# Computed electron affinity, minimum direct gap, mean nearest-neighbour distance and surface energy for films that contain nitrogen

Listed below are the electron affinity, minimum direct gap, mean nearest-neighbour distance and surface energy of 8 films that contain nitrogen, as calculated with PBE in VASP.

| crystal | crystal structure | film | electron affinity (eV) | minimum direct gap (eV) | mean nearest-neighbour distance (Å) | surface energy (J/m²) |
|---|---|---|---|---|---|---|
| ScAlGaN3(010) | Imm2 | 8.8 Å | 2.578 | 1.9 | 2.087 | 0.9 |
| Al2GaAsN2(100) | P2_1 | 5.2 Å | 4.068 | 1.8 | 1.968 | 0.7 |
| GaInAsN(11-20) | R3m | 3.7 Å | 3.953 | 1.5 | 2.112 | 0.0 |
| Ga2InN3(010) | Imm2 | 10.0 Å | 4.964 | 0.9 | 1.963 | 1.6 |
| Sc2AlN3(10-10) | P-3m1 | 8.1 Å | 3.123 | 0.8 | 2.010 | 2.9 |
| Sc5InN6(100) | C2/m | 6.8 Å | 2.926 | 0.8 | 2.229 | 1.2 |
| Y2Sc3N5(010) | Immm | 4.7 Å | 2.522 | 0.6 | 2.177 | 1.0 |
| GaIn2N3(100) | Cmc2_1 | 15.6 Å | 4.752 | 0.4 | 2.032 | 1.4 |

At the top end of the mean nearest-neighbour distance range stands Sc5InN6(100) with 2.229 Å. The bottom end is Ga2InN3(010) with 1.963 Å. Crystals with a larger electron affinity mostly have a smaller mean nearest-neighbour distance, though not every pair follows this. One exception is GaInAsN(11-20): its electron affinity is larger than that of ScAlGaN3(010) (3.953 eV against 2.578 eV), yet its mean nearest-neighbour distance is larger, at 2.112 Å against 2.087 Å.